## Comparing volume per atom and formation energy among crystals that contain indium

For 10 crystals that contain indium, the volume per atom and formation energy were computed with PBE. The program used was VASP. The table summarises the results. The mean atomic mass given in the table is not a result of the calculations. It follows directly from the chemical formula.

| crystal | structure | volume per atom (Å³) | formation energy (eV/atom) | mean atomic mass (u) |
|---|---|---|---|---|
| ScAlInN3 | I4mm | 11.2 | -0.782 | 38.1 |
| Be3InAs2P | P-6m2 | 17.3 | -0.025 | 46.1 |
| Al8In2SbAs4P5 | Cm | 23.7 | -0.434 | 51.1 |
| Al4GaInAs4P2 | Pmm2 | 23.5 | -0.443 | 54.5 |
| AlIn5N6 | P3m1 | 15.2 | -0.080 | 57.1 |
| Tb7InNi4Si12 | P4/m | 17.6 | -0.734 | 75.0 |
| InCuAg5Sn | Pm | 18.5 | -0.001 | 104.6 |
| InAg9SnSb | P4mm | 19.4 | -0.006 | 110.5 |
| Tb10Mn6AlIn3 | R3 | 24.2 | 0.008 | 114.5 |
| LaInBi | I4_1md | 33.3 | -0.485 | 154.2 |

In most cases, a crystal whose volume per atom is larger also has a mean atomic mass that is higher. The tendency does not hold for every pair. Compare Al8In2SbAs4P5 and Tb7InNi4Si12: Al8In2SbAs4P5 has the larger volume per atom (23.7 Å³ against 17.6 Å³), while its mean atomic mass is lower (51.1 u against 75.0 u). A further exception concerns Al4GaInAs4P2 and InCuAg5Sn: Al4GaInAs4P2 has the larger volume per atom (23.5 Å³ against 18.5 Å³), yet its mean atomic mass is lower than that of InCuAg5Sn (54.5 u against 104.6 u). The volume per atom ranges from 11.2 Å³ for ScAlInN3 to 33.3 Å³ for LaInBi.